## Table: density of states near the Fermi level and change in volume per atom of titanium-doped crystals

This table gives calculated values of the density of states near the Fermi level and change in volume per atom for 9 titanium-doped crystals. All calculations were carried out with r2SCAN in the unnamed code.

```
crystal     crystal structure                      defect  DOS within 0.4 eV of the Fermi level (states/eV per atom)  change in volume (%)
LuH2                 fluorite  Ti-doped, cell of 24 atoms                                                      0.199                  −4.2
GeSn                     P3m1  Ti-doped, cell of 24 atoms                                                      0.166                  −1.9
Cu3SbSe4                I-42m  Ti-doped, cell of 32 atoms                                                      0.410                  −1.6
Zr5Ga2C3                 R-3m  Ti-doped, cell of 30 atoms                                                      0.300                  −1.3
ScZrGa2Ge2               Amm2  Ti-doped, cell of 36 atoms                                                      0.400                  −0.9
TaNbC2                     Cm  Ti-doped, cell of 24 atoms                                                      0.324                  −0.8
SrCaZr2Al8                R3m  Ti-doped, cell of 48 atoms                                                      0.447                  −0.5
Nb3Ru                  P4/mmm  Ti-doped, cell of 32 atoms                                                      0.612                  −0.3
W2C                     P-31m  Ti-doped, cell of 27 atoms                                                      0.496                  −0.1
```

The change in volume per atom and the density of states near the Fermi level broadly move together. A crystal with a larger change in volume per atom will usually have a higher density of states near the Fermi level, though not always. Ti-doped TaNbC2 and Ti-doped Cu3SbSe4 go against this tendency. The change in volume per atom is larger for Ti-doped TaNbC2 (−0.8 %) than for Ti-doped Cu3SbSe4 (−1.6 %), whereas the density of states near the Fermi level of Ti-doped TaNbC2, 0.324 states/eV per atom, is lower than that of Ti-doped Cu3SbSe4, 0.410 states/eV per atom. At the top of the range for density of states near the Fermi level is Ti-doped Nb3Ru, with 0.612 states/eV per atom. At the bottom is Ti-doped GeSn, with 0.166 states/eV per atom.